The table lists 17 crystals of space group Pmmm together with their formation energy, Young's modulus, longitudinal speed of sound and Debye temperature, as calculated with MACE-MPA-0 in MACE.

```
crystal     formation energy (eV/atom)  Young's modulus (GPa)  longitudinal speed of sound (km/s)  elastic Debye temperature (K)
CoCu2Ag                         0.2234                   86.6                                4.18                            262
ScVAl2                         -0.2476                  132.0                                6.77                            482
Hf2AlPt                        -0.6520                  132.3                                3.96                            246
CoCu2Pt                         0.0441                  161.5                                4.49                            316
Mg2Zn3CdO6                     -1.8080                  166.5                                6.37                            496
CoAgRu2                         0.4926                  179.7                                4.97                            345
ZrNb3O8                        -2.7790                  180.3                                7.41                            501
BaSrHfNbO6                     -3.1941                  201.7                                6.15                            462
Ni3Pd                           0.0384                  204.1                                5.50                            410
Fe2NiPt                        -0.1354                  206.8                                4.99                            367
MnFeCo5Pt                      -0.0412                  216.3                                5.32                            412
ZrGeO4                         -2.5223                  235.4                                7.62                            601
Y2InN3                         -1.0548                  239.8                                6.57                            526
CrFeRh2                        -0.0579                  245.5                                5.60                            439
Co2Ni4PdPt                     -0.0001                  252.4                                5.48                            428
HfTiSiSnO8                     -2.7157                  263.5                                7.46                            602
HfSiGeSnO8                     -2.3505                  268.5                                7.11                            594
```

- None of the other crystals reaches the formation energy of CoAgRu2, which is 0.4926 eV/atom, and none goes below that of BaSrHfNbO6, which is -3.1941 eV/atom.
- Where the formation energy is higher, the Debye temperature is usually lower.
- A case that breaks the pattern is Ni3Pd next to Hf2AlPt. Its formation energy is higher, 0.0384 eV/atom compared with -0.6520 eV/atom, and still its Debye temperature is higher, 410 K compared with 246 K.
- BaSrHfNbO6 and Y2InN3 break the tendency too, since Y2InN3 reaches the higher formation energy (-1.0548 eV/atom against -3.1941 eV/atom) but ends up with the higher Debye temperature (526 K against 462 K).
- Averaged over the 6 crystals that contain oxygen, the formation energy is -2.5616 eV/atom. The other crystals average -0.1264 eV/atom.